Crystals of space group P-4m2, with calculated band gaps

The table below lists band gaps for 9 crystals of space group P-4m2, calculated with AM05 in VASP. The structures used were those relaxed previously with r2SCAN, a separate method. The mean atomic mass requires no calculation of the kind described here. It is fixed by the formula.

```
crystal,mean atomic mass (u),band gap (eV)
Li4Ag2BiSb,71.78,0.00
Ga2BiSb,117.55,0.00
Sc2Au2GeSn,112.53,0.20
In3AsP2,80.22,0.23
ZnCdSe2,83.93,0.77
ZnCdTe2,108.25,0.80
Al3CuP2Se2,45.55,0.94
Al3AsP2,36.30,1.28
Ga3AsP2,57.67,1.30
```

A larger band gap mostly goes together with a lower mean atomic mass in this table. Against the tendency, ZnCdTe2 shows a larger band gap than Li4Ag2BiSb (0.80 eV against 0.00 eV) together with a higher mean atomic mass (108.25 u against 71.78 u). The 4 crystals that contain phosphorus have a mean band gap of 0.94 eV. The others have a mean of 0.35 eV. The series Al3AsP2 1.28 eV, Ga3AsP2 1.30 eV, In3AsP2 0.23 eV replaces one element by the next heavier member of its group each time. The band gap does not change in one direction along it.